Using UPET 0.3.1 and PET-OMAD-S, we obtained the transverse speed of sound, Poisson's ratio and Young's modulus of 8 crystals that contain tellurium, listed in the table that follows. The mean atomic mass in the table is not a calculated quantity. It follows directly from the chemical formula.

| crystal | structure | mean atomic mass (u) | transverse speed of sound (km/s) | Poisson's ratio | Young's modulus (GPa) |
|---|---|---|---|---|---|
| Cd4TeS3 | R-3m | 84 | 2.12 | 0.3185 | 78 |
| Ca2Mg4Te3S3 | C2/m | 55 | 2.61 | 0.2366 | 65 |
| SrGeTeS6 | P-31c | 53 | 2.23 | 0.3376 | 48 |
| BiSb3Te4S2 | Cm | 115 | 1.54 | 0.2546 | 39 |
| Cd8Te6SeS | Cm | 111 | 1.53 | 0.3582 | 37 |
| MgCd2Te2Se | P3m1 | 97 | 1.60 | 0.3541 | 36 |
| Mg2ZnCd2HgTe6 | P1 | 109 | 1.54 | 0.3497 | 35 |
| Cd2HgTe2Se | I-4m2 | 127 | 1.37 | 0.3697 | 34 |

The Young's modulus and the Poisson's ratio largely run against each other here: a higher Young's modulus usually comes with a lower Poisson's ratio. The trend does not hold for Cd8Te6SeS and Mg2ZnCd2HgTe6. Although the Young's modulus of Cd8Te6SeS is higher (37 GPa versus 35 GPa), its Poisson's ratio (0.3582) is higher than that of Mg2ZnCd2HgTe6 (0.3497). Averaged over the 5 crystals that contain cadmium, the Poisson's ratio is 0.3500. For the remaining crystals it is 0.2763.